# Birefringence and bulk modulus of crystals that contain copper

Using PBEsol in Quantum ESPRESSO 7.5, we obtained the birefringence and bulk modulus of 10 crystals that contain copper. The table shows them.

| crystal | structure | birefringence, extraordinary less ordinary index | bulk modulus (GPa) |
|---|---|---|---|
| MgCu2SiS4 | I-42m | 0.088 | 85 |
| AlCuO2 | R-3m | -0.375 | 184 |
| NbCu3S4 | P-43m | 0.000 | 47 |
| AlCuO2 | P6_3/mmc | -0.372 | 184 |
| Cu4ICl3 | P-43m | 0.000 | 59 |
| NbCu3Se4 | P-43m | 0.000 | 42 |
| CuScO2 | P6_3/mmc | -0.174 | 150 |
| YCuO2 | P6_3/mmc | -0.141 | 130 |
| CuAg3I4 | P-43m | 0.000 | 38 |
| NbCu3Te4 | P-43m | 0.000 | 37 |

The highest birefringence in the table belongs to MgCu2SiS4 (0.088). The lowest birefringence belongs to AlCuO2 (R-3m) (-0.375). Bulk modulus and birefringence mostly run in opposite directions. A higher bulk modulus usually comes with a lower birefringence. An exception is MgCu2SiS4. Its bulk modulus of 85 GPa is higher than the 42 GPa of NbCu3Se4. Its birefringence of 0.088 is higher than the 0.000 of NbCu3Se4. For the 4 crystals that contain oxygen, the birefringence averages -0.266. The remaining crystals average 0.015.